The following table gives calculated work function and density of states near the Fermi level for 9 films that contain silicon. The calculations used HSE06 and were carried out in the unnamed code. The structures used here were first relaxed with PBEsol. The tabulated values were then calculated on those fixed structures.

```
crystal             crystal structure                     film  work function (eV)  DOS within 0.2 eV of the Fermi level (states/eV per atom)
W2SiGe3(101)                        –  12 Å, Si at the surface                5.12                                                       0.34
FeSi(110)                           –  14 Å, Fe at the surface                4.97                                                       0.20
Fe5Os2Si7(110)                      –  14 Å, Os at the surface                4.90                                                       0.17
TiRu2Si(110)                        –  15 Å, Si at the surface                4.24                                                       0.20
Ti7Ru14Si5Ge2(110)                  –  15 Å, Ge at the surface                4.21                                                       0.19
Ti7Ru14Si5Pb2(110)                  –  15 Å, Pb at the surface                4.18                                                       0.25
Hf13Ta2Si10(101)                    –   8 Å, Ta at the surface                4.02                                                       0.46
CaCo2Si2(100)                  I4/mmm                    5.8 Å                3.96                                                       0.49
Hf13Ti2Si10(101)                    –   8 Å, Ti at the surface                3.90                                                       0.54
```

The largest work function in the table belongs to W2SiGe3(101), and the smallest work function belongs to Hf13Ti2Si10(101). Sorting by density of states near the Fermi level and by work function gives broadly opposite orders, since crystals with a higher density of states near the Fermi level tend to have a smaller work function. When W2SiGe3(101) and Ti7Ru14Si5Ge2(110) are compared, the tendency is reversed: W2SiGe3(101) has the higher density of states near the Fermi level, 0.34 states/eV per atom against 0.19 states/eV per atom, yet its work function is larger, 5.12 eV against 4.21 eV. Splitting the table by whether the crystals contain titanium gives a mean work function of 4.13 eV for those 4 crystals and 4.59 eV for the rest.